We calculated the Poisson's ratio and longitudinal speed of sound of 16 crystals that contain cadmium with PET-OMAD-S, using UPET, and collected the results in the table below.

| crystal | structure | Poisson's ratio | longitudinal speed of sound (km/s) |
|---|---|---|---|
| HgCdTe2 | P-4m2 | 0.3701 | 2.8 |
| Cd4AgAu3Sb4 | P-43m | 0.4233 | 3.1 |
| HgCdSe2 | R3m | 0.3690 | 3.2 |
| Cd2PCl | R3m | 0.3472 | 3.3 |
| Cd3Pb3B2C2 | P-6m2 | 0.3520 | 3.4 |
| Be3Cd5Te8 | Cm | 0.3161 | 3.5 |
| Cd4TeSeS2 | Pm | 0.3702 | 3.6 |
| ZnBeCdTe3 | Cc | 0.3013 | 3.7 |
| CdCu2SnTeSe3 | Ama2 | 0.3497 | 3.7 |
| MgCd7Si4 | P-43m | 0.3691 | 3.8 |
| Zn4Cd6TeSe3S6 | P1 | 0.3438 | 4.1 |
| ZnCd4SeS4 | Cm | 0.3578 | 4.2 |
| ScCd | CsCl type | 0.3130 | 4.2 |
| InCdPS | R3m | 0.3199 | 4.4 |
| BaCd3F8 | Pm-3m | 0.3999 | 4.5 |
| ScCdPS | R3m | 0.4277 | 4.6 |

In this table there is no clear relation between the longitudinal speed of sound and the Poisson's ratio. Of all the crystals listed, ScCdPS has the highest Poisson's ratio at 0.4277, while ZnBeCdTe3 has the lowest at 0.3013.